# Calculated band gaps for crystals that contain sodium

Listed below are the band gaps of 12 crystals that contain sodium, as calculated with PBE0@PBE in GPAW 26.7.0. The atomic positions and cell shapes were relaxed with PBE first. The column with the mean atomic mass needs no calculation, since the formula alone determines it.

| crystal | structure | band gap (eV) | mean atomic mass (u) |
|---|---|---|---|
| Cs2NaYCl6 | Fm-3m | 7.433 | 59 |
| NaAgIBr | R3m | 3.752 | 84 |
| Na5SrCaP3 | I-4m2 | 1.869 | 34 |
| Na4AgCl5 | Immm | 4.979 | 38 |
| NaO | P-62m | 4.578 | 19 |
| Na3LiCl4 | P-43m | 7.029 | 27 |
| NaLuO2 | R-3m | 6.360 | 57 |
| NaCl | NiAs type | 6.434 | 29 |
| NaSiGeN3 | Cm | 4.982 | 28 |
| K2NaNb3O9 | P3m1 | 4.928 | 35 |
| NaLiS | half-Heusler | 4.760 | 21 |
| NaCl | CsCl type | 6.005 | 29 |

There is no clear connection between the mean atomic mass and the band gap of these crystals.